## Table of calculated shear modulus, bulk modulus, volume per atom and density: crystals of three elements

Listed below are 14 crystals of three elements together with their shear modulus, bulk modulus, volume per atom and density. Each value comes from a calculation with PBE+D3(BJ) in the unnamed code.

| crystal | shear modulus (GPa) | bulk modulus (GPa) | volume per atom (Å³) | density (g/cm³) |
|---|---|---|---|---|
| ZrHfCl8 (P2) | 6.2 | 10.83 | 27.745 | 3.31 |
| NbSnS4 (P2/m) | 26.3 | 38.55 | 21.119 | 4.45 |
| AlGaTe2 (P3m1) | 17.0 | 26.44 | 30.139 | 4.85 |
| Ga3InSe4 (P3m1) | 18.3 | 29.69 | 25.699 | 5.17 |
| SnSeS (C2/m) | 20.8 | 34.01 | 24.211 | 5.25 |
| ZrTiSe4 (P-3m1) | 27.9 | 38.68 | 22.362 | 5.63 |
| Sb4Te3S3 (C2/m) | 20.1 | 34.90 | 28.281 | 5.67 |
| AgSbI4 (P3m1) | 2.7 | 29.90 | 33.488 | 6.09 |
| Sb2TeSe (P3m1) | 28.1 | 44.12 | 28.907 | 6.46 |
| Sn3PbO4 (I4mm) | 21.3 | 39.61 | 18.213 | 7.15 |
| Hf2Se3S (P3m1) | 26.9 | 36.81 | 23.616 | 7.34 |
| Mo2TeSe3 (P-3m1) | 40.5 | 53.63 | 20.779 | 7.41 |
| W2TeS3 (Pmn2_1) | 45.4 | 59.19 | 19.195 | 8.53 |
| WTeSe (P-6m2) | 44.2 | 53.73 | 21.959 | 9.84 |

In most cases, a higher bulk modulus goes together with a higher density. One exception: NbSnS4 has a higher bulk modulus than AgSbI4 (38.55 GPa against 29.90 GPa), while the density of NbSnS4 is lower (4.45 g/cm³ against 6.09 g/cm³). Splitting the table by whether the crystals contain tellurium gives 6 crystals with a mean density of 7.13 g/cm³, and a mean of 5.55 g/cm³ for the rest. The density ranges from 3.31 g/cm³ for ZrHfCl8 to 9.84 g/cm³ for WTeSe.